This entry recorded the longitudinal speed of sound and Drude plasma energy of 9 crystals that contain tantalum. All values were calculated at the PBEsol level with the unnamed code.

| crystal | longitudinal speed of sound (km/s) | Drude plasma energy (eV) |
|---|---|---|
| TaNbMo2 (P2/m) | 5.4 | 7.80 |
| Ta3Mo (P4/mmm) | 4.4 | 8.19 |
| Ta2PtW (P4/mmm) | 4.5 | 5.07 |
| TaSiC2 (P3m1) | 6.5 | 3.87 |
| Ta2VN3 (P-62m) | 7.0 | 2.94 |
| Ti2TaRu3 (P4/mmm) | 5.9 | 4.21 |
| TaWMo2 (Heusler) | 5.5 | 7.61 |
| Ta2MoN3 (P-62m) | 6.5 | 4.43 |
| HfTa3Si2 (Fmm2) | 5.4 | 3.88 |

A higher longitudinal speed of sound mostly went together with a lower Drude plasma energy. The tendency did not hold for Ta2MoN3 and HfTa3Si2. With a higher longitudinal speed of sound (6.5 km/s against 5.4 km/s), Ta2MoN3 nevertheless had the higher Drude plasma energy of the two (4.43 eV against 3.88 eV).